## Computed effective electron mass, volume per atom and density of crystals that contain oxygen

Let's start with the table. It holds the effective electron mass, volume per atom and density of 11 crystals that contain oxygen, all computed with PBE in VASP.

```
crystal             electron mass (mₑ)  volume per atom (Å³)  density (g/cm³)
Y2ZnO4 (R3m)                     0.387                  14.8             4.94
LuYAl2O6 (Pm)                    0.387                  11.7             5.86
SiGeSn2O8 (Imm2)                 0.220                  10.8             5.99
Sr2HfSnO6 (P4/mcc)               0.442                  13.8             6.83
LiSiNO (Pca2_1)                  0.498                  10.0             2.69
La6LuYO12 (R-3)                  0.587                  17.5             6.12
TaVO5 (P2_1/m)                   2.488                  13.3             5.58
Li2H2SO (Pm)                     0.532                  11.4             1.55
VBi2PO8 (I-4)                    2.190                  12.6             6.88
SiGeO4 (Fmmm)                    0.503                  19.7             2.31
Ba3ZrTi2O9 (Cmmm)                0.662                  13.8             5.96
```

Sorting by volume per atom tells you little about the effective electron mass. The two don't follow each other in any obvious way in this set. The effective electron mass spans from 0.220 mₑ for SiGeSn2O8 up to 2.488 mₑ for TaVO5.